Effective hole mass and band gap of crystals of four elements

The effective hole mass and band gap given here for 15 crystals of four elements were obtained by calculation, using mBJ as implemented in VASP. The geometries were not relaxed with the method used for the values here, but with r2SCAN.

```
crystal	structure	hole mass (mₑ)	band gap (eV)
Al6Sb3As2P	Pm	0.276	1.3
Al3GaPN3	Pm	0.462	1.4
MgAg2GeSe4	I-4	0.700	1.5
TaFePb2O6	C2/m	0.584	1.7
Tl2SnPbF6	P4/mmm	0.342	1.7
SrAl2SnO6	R32	2.300	1.9
ScAl3In4N8	Pm	0.852	2.0
MgZnCdO3	Cm	1.258	2.5
Mg2Zn5CdO8	Pm	1.225	2.5
Sc2AlBiO6	P-6m2	0.867	2.6
AlGa6InN8	Cm	0.794	2.6
TaNbAl2O8	Cmmm	1.879	2.7
ScAl2BiO6	P-3m1	1.753	3.2
CsLuTi2O6	Amm2	1.868	3.3
LaSc5Al2O12	Cm	2.748	5.0
```

The effective hole mass ranges from 0.276 mₑ for Al6Sb3As2P to 2.748 mₑ for LaSc5Al2O12. Crystals with a larger effective hole mass mostly have a larger band gap as well, though not in every case.

SrAl2SnO6 and Sc2AlBiO6 go against this tendency. The effective hole mass of SrAl2SnO6 (2.300 mₑ) is larger than that of Sc2AlBiO6 (0.867 mₑ), yet its band gap (1.9 eV) is smaller than the band gap of Sc2AlBiO6 (2.6 eV). The 9 crystals that contain oxygen have a mean effective hole mass of 1.609 mₑ, and the others one of 0.571 mₑ.